Table of band gaps, calculated with HSE06 in VASP, covering 8 crystals of space group Fm-3m. These calculations use geometries relaxed earlier with PBEsol. Mean atomic mass comes straight from the formula, not from the calculations.

```
crystal     band gap (eV)  mean atomic mass (u)
Rb2NaScF6            9.35                 35.29
NaLaTi2O6            3.30                 35.36
Sr2TiSnO6            4.89                 43.78
RbK2BiCl6            4.78                 58.53
K2InAgBr6            1.15                 78.03
Rb2InAgBr6           1.16                 87.30
Cs2InAgBr6           1.17                 96.79
K2AuBiI6             0.21                124.55
```

Of all entries, Rb2NaScF6 shows the largest band gap (9.35 eV) and K2AuBiI6 the smallest (0.21 eV). There is a general tendency here for a higher mean atomic mass to go with a smaller band gap. Against the trend, Cs2InAgBr6 has a band gap of 1.17 eV, larger than the 1.15 eV of K2InAgBr6, even though its mean atomic mass of 96.79 u is higher than the 78.03 u of K2InAgBr6.